For 6 crystals of space group I4/mmm, the extinction coefficient at 193 nm, refractive index at 589 nm, refractive index at 193 nm and effective hole mass were calculated with r2SCAN. The program used was VASP. The table below shows the results.

| crystal | extinction coefficient at 193 nm | refractive index at 589 nm | refractive index at 193 nm | hole mass (mₑ) |
|---|---|---|---|---|
| Ca2GeO4 | 0.4 | 1.94 | 2.506 | 1.28 |
| Ba3In2O6 | 0.9 | 2.38 | 2.393 | 0.92 |
| Ta2PbBi2O9 | 1.9 | 2.57 | 2.385 | 0.84 |
| MgPb2SeS2 | 1.9 | 3.87 | 1.417 | 0.42 |
| MgSn2SeS2 | 1.9 | 4.52 | 1.691 | 0.20 |
| MgGe2SeS2 | 1.8 | 4.62 | 1.615 | 0.10 |

The ranking by refractive index at 589 nm and the ranking by effective hole mass are mirror images of each other for all crystals in the table. Consider the series MgGe2SeS2 0.10 mₑ, MgSn2SeS2 0.20 mₑ, MgPb2SeS2 0.42 mₑ. One element is replaced by the next one down the same group, and each time the effective hole mass increases. Of all crystals in the table, Ca2GeO4 has the largest effective hole mass and MgGe2SeS2 the smallest. For the 3 crystals that contain selenium, the mean effective hole mass is 0.24 mₑ, compared with 1.01 mₑ for the others.